For 9 crystals of space group Cm, the transverse speed of sound, bulk modulus, mean nearest-neighbour distance and shear modulus were calculated with SevenNet-l3i5 using SevenNet, and the results are collected below.

```
crystal     transverse speed of sound (km/s)  bulk modulus (GPa)  mean nearest-neighbour distance (Å)  shear modulus (GPa)
Mg2TiSiO6                                3.9                  91                                1.790                 50.5
Mg2SiSnO6                                3.3                  85                                1.848                 42.9
ZnSiO3                                   2.7                  68                                1.755                 31.9
Al5CuPt                                  2.2                 113                                2.593                 30.7
Rb3KTa4O12                               2.1                  63                                2.097                 26.1
Ga2Pt3Sn2                                1.3                 105                                2.627                 20.9
Hf2Sn2SeS7                               2.0                  36                                2.577                 19.7
Ta2Nb4Se15                               1.8                  39                                2.539                 17.3
Pt3Te4Se2                                1.1                  21                                2.624                 11.2
```

A higher shear modulus mostly goes with a higher transverse speed of sound, though not in every case. Compared with Hf2Sn2SeS7, Ga2Pt3Sn2 has a higher shear modulus (20.9 GPa versus 19.7 GPa) and yet a lower transverse speed of sound (1.3 km/s versus 2.0 km/s). The mean shear modulus is 41.8 GPa among the 3 crystals that contain silicon and 21.0 GPa among the rest.